# Computed net spin moment per atom, volume per atom and formation energy for crystals that contain gadolinium

This table gives calculated values, not measured ones: the net spin moment per atom, volume per atom and formation energy of 7 crystals that contain gadolinium, obtained with LDA in VASP.

| crystal | net moment per atom (μB) | volume per atom (Å³) | formation energy (eV/atom) |
|---|---|---|---|
| GdSc (CsCl type) | 3.55 | 25.465 | 0.0567 |
| GdAu (CsCl type) | 3.52 | 22.300 | −0.8519 |
| GdZn (CsCl type) | 3.67 | 21.296 | −0.3528 |
| GdYO3 (P3m1) | 1.40 | 13.195 | −3.9146 |
| GdScO3 (P3m1) | 1.40 | 12.063 | −3.8283 |
| GdScAlN3 (Imm2) | 1.17 | 11.420 | −1.7244 |
| GdGa3O6 (R3) | 0.70 | 10.445 | −2.5946 |

GdSc has the highest formation energy in the table, at 0.0567 eV/atom, and GdYO3 the lowest, at −3.9146 eV/atom. Crystals with a higher formation energy mostly have a larger net spin moment per atom as well. The tendency does not hold between GdGa3O6 and GdYO3: the formation energy is −2.5946 eV/atom for GdGa3O6 and −3.9146 eV/atom for GdYO3, but the net spin moment per atom is 0.70 μB for GdGa3O6 and 1.40 μB for GdYO3, so GdGa3O6 has the smaller net spin moment per atom.